### Calculated formation energy, density and volume per atom for crystals that contain copper

For this part of the report we calculated the formation energy, density and volume per atom of 15 crystals that contain copper using MACE-MPA-0+D3(BJ) in MACE 0.3.16, and the results are collected in the table. Only the mean atomic mass is not a calculated result here. It follows from the formula alone.

```
crystal             formation energy (eV/atom)  mean atomic mass (u)  density (g/cm³)  volume per atom (Å³)
CuBiSCl2 (Cmcm)                          −0.76                 75.10            5.814                21.450
CsCuO (Cmcm)                             −1.03                 70.82            4.707                24.980
NbCu3Se2S2 (Cmm2)                        −0.52                 63.20            5.024                20.887
Sr2CuBrO2 (R-3m)                         −2.27                 58.45            4.416                21.979
VCu3Se2S2 (Cmm2)                         −0.51                 57.96            4.884                19.703
YCuS2 (R-3m)                             −1.33                 54.14            3.586                25.070
CdCu2SnO4 (C2/m)                         −1.17                 52.78            6.119                14.322
CuRhO2 (R-3m)                            −0.68                 49.61            6.926                11.896
AlIn3Cu4O8 (C2/m)                        −1.47                 47.10            6.008                13.018
RbTiCuN2 (P-4m2)                         −0.55                 44.98            4.534                16.472
NaCu7O4 (P2/m)                           −0.53                 44.32            5.484                13.418
Y2ScCu3O6 (C2/m)                         −2.48                 42.45            4.827                14.604
AlInCu2O4 (P2/m)                         −1.69                 41.61            5.766                11.984
NbCuO3 (R-3c)                            −1.94                 40.89            5.977                11.360
CaCu2O2 (I4_1/amd)                       −1.52                 39.83            5.100                12.969
```

Crystals with a larger volume per atom mostly have a lower density. One case that goes against this is CuBiSCl2 compared with Y2ScCu3O6. With a volume per atom of 21.450 Å³ against 14.604 Å³, CuBiSCl2 has the larger volume per atom, but its density of 5.814 g/cm³ is higher than the 4.827 g/cm³ of Y2ScCu3O6.

Even though CuBiSCl2 has the larger volume per atom, it is denser than Y2ScCu3O6. This is because its atoms are heavier on average, 75.10 u against 42.45 u, and density is mean atomic mass divided by volume per atom. Likewise, for CdCu2SnO4 and AlInCu2O4 the volume per atom is larger for CdCu2SnO4 (14.322 Å³ against 11.984 Å³), but the density does not go along with it: 6.119 g/cm³ for CdCu2SnO4 is higher than 5.766 g/cm³ for AlInCu2O4. The higher density of CdCu2SnO4 comes from its heavier atoms. Its mean atomic mass is 52.78 u, while that of AlInCu2O4 is 41.61 u. This more than makes up for the larger volume per atom of CdCu2SnO4, because density is mass per atom divided by volume per atom. The highest density we found belongs to CuRhO2, at 6.926 g/cm³. The lowest belongs to YCuS2, at 3.586 g/cm³.